We look at the formation energy and maximum atomic spin moment of 7 crystals that contain thulium. The numbers are calculated, not measured. The method is LDA, and the program is VASP 6.6.1.

```
crystal	structure	formation energy (eV/atom)	max. spin moment of an atom (μB)
TmHg	CsCl type	-0.69	1.2
TmCd	CsCl type	-0.40	1.2
TmZn	CsCl type	-0.36	1.2
TmMg	CsCl type	-0.07	1.2
Tm4CdHgS8	F-43m	-1.49	1.6
Tm4MgHgS8	F-43m	-1.61	1.6
Tm2CdS4	spinel	-1.55	1.6
```

Crystals with a larger maximum atomic spin moment mostly have a lower formation energy. This is a tendency, not a strict rule. Split the table into two groups. The 3 crystals that contain sulfur average -1.55 eV/atom in formation energy. The rest average -0.38 eV/atom.